Crystals of space group Pm: formation energies

This exercise uses 10 crystals of space group Pm. Their formation energies come from calculations with PBEsol in GPAW. The mean atomic mass does not come from the calculations. It is found from the formula alone.

```
crystal	formation energy (eV/atom)	mean atomic mass (u)
In3SbAsP	-0.1418	95.35
LiPd3Pt6	-0.1474	149.67
Co3Mo3Si2GeSn	-0.1493	71.22
MgZnSn2Se4	-0.5572	80.37
Ni3PdSi4	-0.5704	49.35
Ni6PtIrSi8	-0.6128	60.26
Ni2PdRuSi4	-0.6202	54.65
Ni2PdIrSi4	-0.6270	66.05
HfPt7Si8	-0.6643	110.55
ZrTaSi2	-0.7412	82.09
```

Compare the formation energy with the mean atomic mass. No clear pattern appears. LiPd3Pt6 and Co3Mo3Si2GeSn have nearly the same formation energy, -0.1474 eV/atom and -0.1493 eV/atom. Their mean atomic mass differs clearly: 149.67 u against 71.22 u. Now group the crystals. Those that contain silicon number 7. Their formation energy averages -0.5693 eV/atom, against -0.2821 eV/atom for the others.

The calculations say nothing about whether each crystal can actually be made. Some of them exist only on paper.